**A comparison of maximum shift of a host atom, outward shift of the neighbours and defect formation energy across point defects in crystals that contain platinum**

Calculations with PET-OMAD-S in UPET provide the maximum shift of a host atom, outward shift of the neighbours and defect formation energy of 11 point defects in crystals that contain platinum, which are set out in the table below.

| crystal | crystal structure | defect | max. shift of a host atom (Å) | mean outward shift of neighbours (Å) | defect formation energy (eV) |
|---|---|---|---|---|---|
| Pt7Sb | Fm-3m | Pt-on-Sb antisite, cell of 32 atoms | 0.013 | -0.013 | 0.4 |
| PdPtSiGe | Pmc2_1 | Pt-on-Pd antisite, cell of 32 atoms | 0.032 | 0.006 | -0.2 |
| Cu3AgPt | R3m | Pt-on-Ag antisite, cell of 35 atoms | 0.039 | -0.013 | -0.2 |
| TaPt4MoSi6 | Pm | Mo-on-Pt antisite (site 2 of 4), cell of 24 atoms | 0.088 | -0.004 | 1.8 |
| Pt8Si5Ge3 | Cm | Ge-on-Si antisite (next to 1 Ge, 6 Pt and 1 Si), cell of 32 atoms | 0.089 | 0.046 | 0.4 |
| TiPt | Pmma | Pt vacancy, cell of 31 atoms | 0.091 | -0.026 | 1.4 |
| CdPt5As | P4/mmm | Cd-on-As antisite, cell of 28 atoms | 0.104 | 0.098 | 2.1 |
| Al4CuPt | I422 | Al-on-Pt antisite, cell of 24 atoms | 0.115 | 0.035 | 2.4 |
| Al3Pt2 | P-3m1 | Pt-on-Al antisite (11-fold site), cell of 45 atoms | 0.213 | -0.018 | -0.4 |
| PtTe2 | CdI2 type | Te-on-Pt antisite, cell of 27 atoms | 0.230 | 0.230 | 0.5 |
| TiPt3Si4 | Pm | Pt vacancy (site 1 of 3), cell of 31 atoms | 0.246 | -0.085 | 2.0 |

The defect formation energy offers little guidance as to the outward shift of the neighbours here, since the two show no clear connection across the table. Each defect is neutral, and its energy is calculated for atoms exchanged with the pure elements.